### Volume per atom and density of crystals of space group Cm that contain sulfur

For 18 crystals of space group Cm that contain sulfur, we calculated the volume per atom and density with Stillinger-Weber, using LAMMPS. The results are collected in the table below. Unlike the other columns, the mean atomic mass is simply worked out from the formula.

```
crystal        volume per atom (Å³)  mean atomic mass (u)  density (g/cm³)
Zn3Cd2Se2S3                  22.988                  67.5              4.9
Zn3HgS4                      21.167                  65.6              5.1
ZnCd2TeS2                    25.777                  80.3              5.2
ZnCd5Se5S                    26.328                  87.9              5.5
ZnCd3Se3S                    25.599                  83.9              5.4
Zn2Cd2HgSe3S2                24.534                  85.7              5.8
Hg5Se2S3                     26.276                 125.7              7.9
Zn5CdS6                      20.598                  52.6              4.2
Zn5Se2S3                     21.191                  58.1              4.6
Hg4Te2SeS                    29.926                 146.1              8.1
Cd7HgSe2S6                   25.564                  83.6              5.4
Cd4SeS3                      25.526                  78.1              5.1
Cd6Se5S                      27.191                  91.8              5.6
Cd3Se2S                      26.706                  87.9              5.5
Zn2Cd3Se2S3                  23.924                  72.2              5.0
Cd3TeSeS                     28.607                  96.0              5.6
Cd3Hg2Te3S2                  30.007                 118.5              6.6
Cd5Se2S3                     25.942                  81.6              5.2
```

At the top of the range in volume per atom sits Cd3Hg2Te3S2 with 30.007 Å³, and at the bottom Zn5CdS6 with 20.598 Å³. The volume per atom and the mean atomic mass broadly follow each other in this table: where one is larger, the other is mostly higher. An example that does not fit is ZnCd2TeS2, whose volume per atom (25.777 Å³) is larger than that of Zn2Cd2HgSe3S2 (24.534 Å³), although its mean atomic mass (80.3 u) is lower than that of Zn2Cd2HgSe3S2 (85.7 u). Averaged over the 4 crystals that contain tellurium, the volume per atom is 28.579 Å³. For the rest it is 24.538 Å³.

Calculations of this kind do not show whether all of these crystals can be made, and some of them exist only on paper.